For 14 crystals that contain sulfur, the table gives the minimum direct gaps as calculated with HSE06 in the unnamed code. Before these calculations, the structures were relaxed with rVV10. Mean atomic masses are obtained from the formulas, independently of any calculation.

\begin{tabular}{lrrr}
\hline
crystal & structure & minimum direct gap (eV) & mean atomic mass (u) \\
\hline
PbAs2Te2S2 & R-3m & 0.8 & 97 \\
CdHgS2 & P-6m2 & 0.9 & 94 \\
Sn4TeSeS2 & Pm & 1.1 & 93 \\
WMoSeS3 & P3m1 & 1.3 & 76 \\
ZrHf3S8 & P-3m1 & 2.3 & 74 \\
Sn3Se2S4 & P-3m1 & 1.7 & 71 \\
BePbS2 & P-6m2 & 1.7 & 70 \\
HfSn4S10 & P-3m1 & 2.3 & 65 \\
Zr3Se2S4 & P-3m1 & 1.8 & 62 \\
CrWS4 & P-6m2 & 0.7 & 61 \\
ScGeSb3S7 & P3m1 & 1.0 & 59 \\
MnSbS3 & R-3 & 1.0 & 55 \\
ScGaGe2S5 & P3m1 & 1.3 & 47 \\
CrMoS4 & P-6m2 & 0.9 & 46 \\
\hline
\end{tabular}

Sorting by the mean atomic mass does not give any clear pattern in the minimum direct gap.